Gallium-doped crystals that contain phosphorus: substitution energy and gap between filled and empty levels

The table below lists substitution energy and gap between filled and empty levels for 10 gallium-doped crystals that contain phosphorus. All values were calculated with r2SCAN in VASP 6.6.1.

| crystal | crystal structure | defect | substitution energy (eV) | gap between filled and empty levels (eV) |
|---|---|---|---|---|
| In6AsP5 | C222 | Ga-doped, cell of 24 atoms | -0.102 | 0.890 |
| BeCdSn2P4 | I-4 | Ga-doped, cell of 32 atoms | -0.053 | 0.000 |
| In4AsP3 | R3m | Ga-doped, cell of 32 atoms | -0.033 | 0.655 |
| MgGeP2 | Pna2_1 | Ga-doped, cell of 32 atoms | 0.332 | 0.000 |
| Al3As2P | I-4m2 | Ga-doped, cell of 30 atoms | 0.374 | 1.782 |
| AlInAsP | P3m1 | Ga-doped, cell of 36 atoms | 0.421 | 1.160 |
| SrCd2AsP | P4mm | Ga-doped, cell of 30 atoms | 0.656 | 0.000 |
| CdSiP2 | I-42d | Ga-doped, cell of 32 atoms | 0.734 | 0.000 |
| ZrTiP2Cl2 | – | Ga-doped, sheet, cell of 36 atoms | 2.219 | 0.397 |
| B2PN | R3m | Ga-doped, cell of 52 atoms | 4.487 | 0.411 |

Knowing the substitution energy of a crystal here tells you little about its gap between filled and empty levels. The mean substitution energy is 0.263 eV for the 5 crystals that contain arsenic. It is 1.544 eV for all others.